Crystals that contain tungsten: Poisson's ratio, longitudinal speed of sound and electron mean free path at 300 K

Below are Poisson's ratio, longitudinal speed of sound and electron mean free path at 300 K of 13 crystals that contain tungsten. All values were calculated with r2SCAN in the unnamed plane-wave code.

```json
[
  {"crystal": "WC", "structure": "WC type", "Poisson's ratio": 0.205, "longitudinal speed of sound (km/s)": 7.156, "electron mean free path at 300 K (nm)": 25.1},
  {"crystal": "NbAlWC", "structure": "P-6m2", "Poisson's ratio": 0.239, "longitudinal speed of sound (km/s)": 6.337, "electron mean free path at 300 K (nm)": 7.1},
  {"crystal": "TaW7", "structure": "Im-3m", "Poisson's ratio": 0.291, "longitudinal speed of sound (km/s)": 5.153, "electron mean free path at 300 K (nm)": 24.5},
  {"crystal": "WMoC", "structure": "R3m", "Poisson's ratio": 0.310, "longitudinal speed of sound (km/s)": 6.183, "electron mean free path at 300 K (nm)": 6.6},
  {"crystal": "WMoGe", "structure": "R3m", "Poisson's ratio": 0.388, "longitudinal speed of sound (km/s)": 4.614, "electron mean free path at 300 K (nm)": 2.6},
  {"crystal": "WMoC", "structure": "P3m1", "Poisson's ratio": 0.278, "longitudinal speed of sound (km/s)": 6.367, "electron mean free path at 300 K (nm)": 5.8},
  {"crystal": "TiAlW2", "structure": "P4/mmm", "Poisson's ratio": 0.297, "longitudinal speed of sound (km/s)": 5.136, "electron mean free path at 300 K (nm)": 6.0},
  {"crystal": "W2Si3Ge", "structure": "Amm2", "Poisson's ratio": 0.160, "longitudinal speed of sound (km/s)": 6.779, "electron mean free path at 300 K (nm)": 43.7},
  {"crystal": "TaW2N3", "structure": "P-62m", "Poisson's ratio": 0.282, "longitudinal speed of sound (km/s)": 6.412, "electron mean free path at 300 K (nm)": 3.3},
  {"crystal": "NbW2C3", "structure": "P-6m2", "Poisson's ratio": 0.243, "longitudinal speed of sound (km/s)": 7.135, "electron mean free path at 300 K (nm)": 6.2},
  {"crystal": "TiAlCuW", "structure": "F-43m", "Poisson's ratio": 0.355, "longitudinal speed of sound (km/s)": 5.041, "electron mean free path at 300 K (nm)": 3.7},
  {"crystal": "TiW2", "structure": "CdI2 type", "Poisson's ratio": 0.337, "longitudinal speed of sound (km/s)": 4.963, "electron mean free path at 300 K (nm)": 5.5},
  {"crystal": "W2SiGe", "structure": "P-6m2", "Poisson's ratio": 0.274, "longitudinal speed of sound (km/s)": 5.457, "electron mean free path at 300 K (nm)": 14.4}
]
```

W2Si3Ge has the longest electron mean free path at 300 K at 43.7 nm. WMoGe has the shortest electron mean free path at 300 K at 2.6 nm. On the whole, electron mean free path at 300 K runs against Poisson's ratio: the higher the Poisson's ratio, the shorter the electron mean free path at 300 K, with exceptions. Compare TaW7 and NbW2C3. TaW7 has a higher Poisson's ratio (0.291 vs 0.243), but its electron mean free path at 300 K is longer: 24.5 nm vs 6.2 nm. A further exception is WMoC (R3m) versus WMoC (P3m1). Despite the higher Poisson's ratio of WMoC (R3m), 0.310 against 0.278, its electron mean free path at 300 K is longer, 6.6 nm against 5.8 nm. The 3 crystals that contain germanium have a mean electron mean free path at 300 K of 20.2 nm, the rest 9.4 nm.